The table lists minimum optical phonon frequency, formation energy and density for 7 crystals that contain gallium. I calculated every value with MACE-MPA-0, running MACE 0.3.16.

| crystal | structure | min. optical phonon at Γ (cm⁻¹) | formation energy (eV/atom) | density (g/cm³) |
|---|---|---|---|---|
| GaAgTeSe | P4mm | -54.7 | 0.0604 | 7.01 |
| LaGa6 | Pm-3m | -70.7 | 0.2104 | 4.47 |
| Al3Ga2AsN4 | R3m | 38.3 | -0.8225 | 4.37 |
| TiGa | P4/mmm | 163.0 | -0.4818 | 6.22 |
| AlGaRu2 | P4/mmm | 123.0 | -0.4832 | 8.98 |
| YGaAs2 | P3m1 | 34.2 | -0.5748 | 4.46 |
| Y2GaInS6 | P-6m2 | -136.4 | -1.2478 | 3.82 |

In terms of density, the range runs from 3.82 g/cm³ for Y2GaInS6 up to 8.98 g/cm³ for AlGaRu2. Where the density is higher, the formation energy tends to be higher too. Against this, AlGaRu2 has a higher density than LaGa6 (8.98 g/cm³ against 4.47 g/cm³), while its formation energy is lower: -0.4832 eV/atom against 0.2104 eV/atom. LaGa6 and YGaAs2 have nearly the same density (4.47 g/cm³ and 4.46 g/cm³), but clearly different values of the formation energy: 0.2104 eV/atom against -0.5748 eV/atom. The table lists phonon frequencies, with imaginary ones written as negative numbers. A negative value therefore tells us the structure is unstable in this form.